The following table contains calculated values of the net spin moments per atom for 18 crystals that contain indium. The calculations were performed in VASP with PBE. Unlike the other columns, the mean atomic mass derives from the chemical formula alone.

| crystal | net moment per atom (μB) | mean atomic mass (u) |
|---|---|---|
| TbInAu2 (Heusler) | 1.470 | 167 |
| InCo4Pb4 (Fmmm) | 0.084 | 131 |
| NaEuInHg (P4/nmm) | 1.779 | 123 |
| Mn2InAu (P4/mmm) | 0.000 | 105 |
| Y4In16Fe2Co (P4/mmm) | 0.000 | 103 |
| Zr4In5Ni2 (P2/m) | 0.000 | 96 |
| Nb3Cr2In4 (P6_3/mcm) | 0.000 | 94 |
| Y3In4Ni4 (Immm) | 0.000 | 87 |
| Ca3In7Ni2 (Cmmm) | 0.000 | 87 |
| InNi3Sn (Pnma) | 0.000 | 82 |
| Sr2MnInGe2 (Pnma) | 0.616 | 82 |
| Li2ErIn (Heusler) | 0.646 | 74 |
| InNi6Sn (P4/mmm) | 0.090 | 73 |
| V12In3Co8C6 (Fm-3m) | 0.000 | 52 |
| GdGa2InO6 (Cm) | 0.700 | 51 |
| ScInFeS4 (Imma) | 0.571 | 49 |
| TiInO3 (R3c) | 0.130 | 42 |
| Ti3InO6 (R3) | 0.298 | 35 |

A mean net spin moment per atom of 0.018 μB is obtained for the 5 crystals that contain nickel, against 0.484 μB for all others. The net spin moment per atom and the mean atomic mass of these crystals do not appear to be related in any clear way.